The table lists minimum direct gaps for 6 crystals of space group P3m1 that contain nitrogen, calculated with revPBE in ABINIT. The structures used here were relaxed with PBEsol in advance. The mean atomic mass is not calculated but follows from the formula.

| crystal | mean atomic mass (u) | minimum direct gap (eV) |
|---|---|---|
| ScAl2N3 | 23.5 | 3.15 |
| Al2GaN3 | 27.6 | 3.09 |
| YAl2N3 | 30.8 | 2.75 |
| Al2InN3 | 35.1 | 1.29 |
| ScAlInN3 | 38.1 | 1.20 |
| AlGaInN3 | 42.3 | 0.69 |

The minimum direct gap is largest for ScAl2N3 (3.15 eV) and smallest for AlGaInN3 (0.69 eV). The sequence by minimum direct gap is the sequence by mean atomic mass read backwards.